# Computed density of states at the Fermi level, mean nearest-neighbour distance and energy above the bulk for sheets that contain selenium

This table gives calculated density of states at the Fermi level, mean nearest-neighbour distance and energy above the bulk for 10 sheets that contain selenium. The calculations used PBE+D3(BJ) and were run in the unnamed plane-wave code.

| crystal | form | DOS at the Fermi level (states/eV per atom) | mean nearest-neighbour distance (Å) | energy above the bulk (J/m²) |
|---|---|---|---|---|
| NbFeSe4 | single layer | 0.279 | 2.441 | 0.51 |
| TiSnSe2S2 | 2 layers | 0.208 | 2.505 | 0.38 |
| NbSeS | 3 layers | 0.985 | 2.510 | 0.57 |
| PtSe2 | 3 layers | 0.158 | 2.520 | 0.73 |
| ZrTiSe4 | single layer | 0.167 | 2.591 | 0.51 |
| TaSe2 | 5 layers | 0.914 | 2.595 | 0.57 |
| TiSnSe4 | single layer | 0.199 | 2.597 | 0.42 |
| TaSnSe4 | 2 layers | 0.429 | 2.610 | 0.46 |
| HfTeSe | 2 layers | 0.249 | 2.738 | 0.47 |
| GaSbTeSe2 | 2 layers | 0.158 | 2.762 | 0.49 |

A similar mean nearest-neighbour distance, 2.591 Å for ZrTiSe4 and 2.595 Å for TaSe2, does not imply a similar density of states at the Fermi level here, since the values are 0.167 states/eV per atom and 0.914 states/eV per atom. Knowing the mean nearest-neighbour distance of a crystal in this table gives little indication of its density of states at the Fermi level.